Listed below are the density and volume per atom of 10 crystals of space group R-3m, as calculated with PBE in VASP.

| crystal | density (g/cm³) | volume per atom (Å³) |
|---|---|---|
| CsAs3 | 2.7 | 54.75 |
| Ga2InO | 5.2 | 21.38 |
| Zr2C | 6.2 | 17.31 |
| Ge2Te3O | 6.4 | 23.50 |
| CoSi | 6.5 | 11.12 |
| CdTe2 | 6.7 | 30.16 |
| InBiO2 | 8.5 | 17.34 |
| PbO2 | 8.9 | 14.91 |
| Bi6Te | 8.9 | 36.88 |
| Ta3WN2 | 9.3 | 22.42 |

The volume per atom and the density do not appear to be related in any systematic way here. The density of a crystal follows from its mean atomic mass and its volume per atom, as the quotient of the two. Masses in u divided by volumes in Å³ are converted to g/cm³ by a factor of 1.6605. The density is highest for Ta3WN2 (9.3 g/cm³) and lowest for CsAs3 (2.7 g/cm³).

It is generally found that volumes from PBE are slightly larger than measured ones, which makes the densities slightly too low.